**A table of volume per atom and degree of spin polarisation near the Fermi level for crystals that contain vanadium**

Below are calculated values of the volume per atom and degree of spin polarisation near the Fermi level for 7 crystals that contain vanadium, obtained with PBEsol in the unnamed plane-wave code.

| crystal | structure | volume per atom (Å³) | degree of spin polarisation (%) |
|---|---|---|---|
| VO2 | P4_2/mnm | 9.6 | 82 |
| NbVO4 | Cmmm | 10.8 | 82 |
| VSbO4 | I-4m2 | 12.4 | 67 |
| VZn2Ge | P4/mmm | 13.7 | 45 |
| Sr2VReS6 | Fm-3m | 20.1 | 24 |
| VCr2As2I2 | C2/m | 22.4 | 45 |
| VSe2 | Imma | 33.5 | 94 |

Sorting the crystals by volume per atom gives no clear ordering of the degree of spin polarisation near the Fermi level. The volume per atom is largest for VSe2 (33.5 Å³) and smallest for VO2 (9.6 Å³). The 3 crystals that contain oxygen have a mean volume per atom of 10.9 Å³, compared with 22.4 Å³ for the others.